Results for crystals of space group P-62m: formation energy and density

We start with 10 crystals of space group P-62m. Their formation energy and density were calculated with PET-OMat-S in UPET, and the table shows the results.

```
crystal     formation energy (eV/atom)  density (g/cm³)
ZrHf2Ta3N6                       -1.45             13.3
ThCdIr                           -0.62             13.1
CoRu2                             0.10             11.4
MnFeSb                            0.16              8.2
TiGaNi                           -0.55              7.0
La2Zn6Ge3                        -0.45              6.8
Ba2NaLiBi2                       -0.76              5.5
YZnSi                            -0.56              5.2
Mg2Zn                            -0.01              3.2
NaS                              -0.84              2.0
```

We looked for a connection between formation energy and density in these data but found none that is clear. The density ranges from 2.0 g/cm³ for NaS up to 13.3 g/cm³ for ZrHf2Ta3N6. Taking the mean density of the 3 crystals that contain zinc gives 5.1 g/cm³, and the same mean for all the others gives 8.6 g/cm³.